For 12 films with (100) faces the calculated work function, mean nearest-neighbour distance and density of states near the Fermi level are given below. The calculations used PBE and were run in the unnamed code.

```
crystal          crystal structure                     film  work function (eV)  mean nearest-neighbour distance (Å)  DOS within 0.2 eV of the Fermi level (states/eV per atom)
WMoC(100)                    I-4m2                    4.3 Å                4.15                                 2.12                                                       0.56
Mg2Ag15Pd3(100)                  –  10 Å, Mg at the surface                3.96                                 2.86                                                       0.37
ScNbB2(100)                 Pmn2_1                    6.3 Å                3.51                                 2.05                                                       0.47
FeNi(100)                     C2/m                   12.4 Å                4.85                                 2.48                                                       1.02
Al4Cu3(100)                   C2/m                   13.1 Å                4.29                                 2.59                                                       0.35
NiPt(100)                        –   9 Å, Pt at the surface                5.41                                 2.60                                                       1.61
AlCu(100)                     C2/m                    4.0 Å                4.35                                 2.44                                                       0.47
Zr3Ta2C5(100)                 R-3m                    5.6 Å                4.67                                 2.08                                                       0.86
Co2NiSi6(100)                 Immm                    5.7 Å                4.87                                 2.31                                                       0.50
IrO2(100)                   rutile                   11.3 Å                6.08                                 1.97                                                       0.82
WAs2(100)                     C2/m                   16.0 Å                4.61                                 2.57                                                       0.59
Rh5Ir(100)                       –  13 Å, Rh at the surface                5.09                                 2.68                                                       1.43
```

In most pairs of crystals, the one with the larger work function also has the higher density of states near the Fermi level. Compare Al4Cu3(100) and ScNbB2(100): work function 4.29 eV and 3.51 eV, density of states near the Fermi level 0.35 states/eV per atom and 0.47 states/eV per atom. Here the crystal with the larger work function has the lower density of states near the Fermi level, against the trend. The same kind of departure appears for AlCu(100) and WMoC(100). Here AlCu(100) reaches a larger work function, 4.35 eV as opposed to 4.15 eV, and still its density of states near the Fermi level is lower, at 0.47 states/eV per atom compared with 0.56 states/eV per atom for WMoC(100). The work function hardly separates FeNi(100) (4.85 eV) from Co2NiSi6(100) (4.87 eV), while the density of states near the Fermi level does: 1.02 states/eV per atom compared with 0.50 states/eV per atom. The density of states near the Fermi level is highest for NiPt(100), with 1.61 states/eV per atom, and lowest for Al4Cu3(100), with 0.35 states/eV per atom.